The maximum gap near the Fermi level and substitution energy of 9 point defects in crystals that contain oxygen follow, all computed in CP2K with PBEsol.

```
crystal,crystal structure,defect,max. gap near the Fermi level (eV),substitution energy (eV)
GeO2,P4_2/mnm,"Al-doped, cell of 24 atoms",1.868,-2.151
SrO2,Cmcm,"Sc-doped, cell of 48 atoms",1.985,-1.229
SnSiO4,Cmmm,"Zr-doped, +2% biaxial strain in the (001) plane, cell of 24 atoms",2.014,-5.513
TiO2,I4_1/amd,"Hf-doped, −1% biaxial strain in the (001) plane, cell of 30 atoms",2.307,-1.407
Li2TaNbO6,R3,"W-doped, cell of 40 atoms",2.738,3.236
HfO2,Pca2_1,"Ti-doped, cell of 24 atoms",3.030,2.067
Mg2ZrO4,Imma,"Ti-doped, cell of 28 atoms",3.061,0.672
YNbO4,P2/c,"Ca-doped, cell of 24 atoms",3.489,4.112
LaAlO3,R-3c,"Ta-doped, cell of 40 atoms",3.502,7.123
```

Of all entries, Al-doped GeO2 shows the smallest maximum gap near the Fermi level, 1.868 eV, and Ta-doped LaAlO3 the largest maximum gap near the Fermi level, 3.502 eV. Crystals with a higher substitution energy tend to have a larger maximum gap near the Fermi level as well. Not every pair follows the rule. The substitution energy of W-doped Li2TaNbO6 is higher than that of Ti-doped Mg2ZrO4, 3.236 eV against 0.672 eV, yet its maximum gap near the Fermi level, 2.738 eV, is smaller than that of Ti-doped Mg2ZrO4, 3.061 eV. The energies describe neutral defects, with atoms exchanged against the pure elements.